## Calculated effective hole mass and band gap of crystals of space group I-4m2

For 12 crystals of space group I-4m2, the table shows the effective hole mass and band gap. These were obtained from r2SCAN calculations in GPAW 26.7.0. The crystal structures had been relaxed with PBEsol before these calculations.

| crystal | hole mass (mₑ) | band gap (eV) |
|---|---|---|
| AlGa2Sb3 | 0.1 | 0.84 |
| Ga2InP3 | 0.2 | 1.70 |
| Al2InAs2P | 0.2 | 1.71 |
| Al2GaAsP2 | 0.3 | 1.86 |
| AlGa2P3 | 0.3 | 1.92 |
| Al2Ga5InN8 | 0.5 | 2.28 |
| Sc2AlN3 | 4.7 | 2.51 |
| HfTiO4 | 2.5 | 2.68 |
| TiGeO4 | 1.9 | 2.93 |
| LuTaO4 | 2.5 | 3.07 |
| ScTaO4 | 1.8 | 3.23 |
| YTaSi2O8 | 2.5 | 3.95 |

The effective hole mass of Sc2AlN3 is 4.7 mₑ, the largest in the table. The effective hole mass of AlGa2Sb3 is 0.1 mₑ, the smallest. In most cases, a larger effective hole mass goes with a larger band gap. Sc2AlN3 and ScTaO4 go against this tendency. The effective hole mass of Sc2AlN3 is larger, 4.7 mₑ against 1.8 mₑ. Yet its band gap is smaller, 2.51 eV against 3.23 eV. If only the 5 crystals that contain gallium are counted, the mean effective hole mass is 0.3 mₑ. The other crystals give a mean of 2.3 mₑ.